## A survey of formation energy, minimum optical phonon frequency and mean nearest-neighbour distance in crystals of three elements

Here we compare 17 crystals of three elements in terms of their formation energy, minimum optical phonon frequency and mean nearest-neighbour distance. The values were computed with PET-OMat-S, using UPET.

```
crystal,structure,formation energy (eV/atom),min. optical phonon at Γ (cm⁻¹),mean nearest-neighbour distance (Å)
TiCrN,Cmmm,-0.90,99.35,1.978
Mg2MoB6,P6/mmm,-0.22,117.34,1.982
Cr2WB3,Amm2,-0.45,128.75,2.002
Zr8C3N5,C2/m,-1.53,111.67,2.308
Al5Co2Ni3,Cmmm,-0.63,53.19,2.477
Fe5CoNi4,C2/m,-0.04,99.72,2.495
Fe5Ni3Pt2,P4/mmm,-0.10,57.52,2.544
NiCu2Pt,C2/m,-0.10,105.63,2.554
Al4NiAg3,R3,-0.15,75.29,2.563
MgCdSe2,P3m1,-0.94,46.78,2.625
CuPd2Sn,P3m1,0.00,65.22,2.662
Cu2PdSn,Heusler,-0.15,116.10,2.699
Sr2Al5Ga3,P2,-0.31,52.17,2.778
AgAu4Sn,P-6m2,-0.04,-36.55,2.789
InPd6Sn,Fm-3m,-0.49,43.88,2.855
Cd4HgTe5,Imm2,-0.40,22.35,2.871
Hf2AgSb3,P-4m2,-0.31,53.86,2.931
```

The mean nearest-neighbour distance does not follow the formation energy in any recognisable way across this set. In phonon tables of this kind, a negative frequency should be read as an imaginary one, which tells us that the structure is not stable in this form.